Point defects in crystals that contain antimony: distance to the site's neighbours and change in volume per atom

The table lists the distance to the site's neighbours and change in volume per atom of 13 point defects in crystals that contain antimony, calculated with PET-MAD-S 1.6 in UPET.

```
crystal      crystal structure                                            defect  mean distance to neighbours (Å)  change in volume (%)
Mg14SiSb                 P-6m2                                          7.14% Li                             3.15                  -1.1
TiCuSb                P6_3/mmc                        Zr-doped, cell of 36 atoms                             3.04                   1.7
Ag3Sb                     Pmm2                                          4.17% Zn                             3.02                   0.1
Li3LaSbP                  P3m1                                          8.33% Mg                             2.93                  -0.1
Hf6NiSb2                 P-62m                        Ge-doped, cell of 27 atoms                             2.89                  -1.3
CaMg2Sb2                 P-3m1                                          8.33% Ge                             2.87                  -1.1
RhSb3                     Im-3                                          4.17% Pb                             2.84                   0.5
Al2GaIn3Sb6                 Cm                                          11.1% Cd                             2.77                  -0.2
ZnSiSb2                   P3m1                                          11.1% Ga                             2.70                   0.0
InPd2Sb                 P4/mmm                                            25% Al                             2.66                  -3.3
In4Sb2AsP                  R3m  25% Si, −0.5% biaxial strain in the (0001) plane                             2.60                  -4.5
Ga4Sb3As                 I-42m                        Sn-doped, cell of 32 atoms                             2.59                   1.5
Al4SbAsP2                 Pmm2                         S-doped, cell of 32 atoms                             2.45                  -0.9
```

No consistent trend connects the changes in volume per atom to the distances to the site's neighbours in this set. For In4Sb2AsP with 25% Si the distance to the site's neighbours is 2.60 Å, for Sn-doped Ga4Sb3As it is 2.59 Å, almost the same. The change in volume per atom, by contrast, is -4.5 % for In4Sb2AsP with 25% Si and 1.5 % for Sn-doped Ga4Sb3As. Splitting the table by whether the crystals contain indium gives a mean change in volume per atom of -2.7 % for those 3 and -0.1 % for the others.